Crystals of two elements: density of states near the Fermi level and mean nearest-neighbour distance

VASP 6.6.1 calculations with rev-vdW-DF2 give the density of states near the Fermi level and mean nearest-neighbour distance listed here for 13 crystals of two elements. The mean atomic mass is not a calculated result. It follows from the formula.

```
crystal    structure  DOS within 0.2 eV of the Fermi level (states/eV per atom)  mean atomic mass (u)  mean nearest-neighbour distance (Å)
TiGa       CsCl type                                                        1.4                    59                                 2.73
WAs2          I4/mmm                                                        0.7                   111                                 2.67
CoN2       CdI2 type                                                        0.9                    29                                 1.89
TiSe       NiAs type                                                        0.6                    63                                 2.60
AgF           I4/mmm                                                        0.3                    63                                 2.39
Nb3Pd           Cmmm                                                        0.8                    96                                 2.78
PbI4           P-43m                                                        1.0                   143                                 2.87
LaPd3     Cu3Au type                                                        0.2                   115                                 2.97
PdPb2         I4/mmm                                                        0.6                   174                                 2.97
LaCd       CsCl type                                                        1.3                   126                                 3.38
CuO             Cmce                                                        0.8                    40                                 1.98
AsS      zinc blende                                                        0.6                    53                                 2.57
Ni2Si       P6_3/mmc                                                        0.6                    48                                 2.33
```

Mean nearest-neighbour distance ranges from 1.89 Å for CoN2 to 3.38 Å for LaCd. Where the mean atomic mass is higher, the mean nearest-neighbour distance is usually larger too. TiSe does not fit this trend. Its mean atomic mass is higher than that of TiGa (63 u against 59 u), yet its mean nearest-neighbour distance is smaller (2.60 Å against 2.73 Å).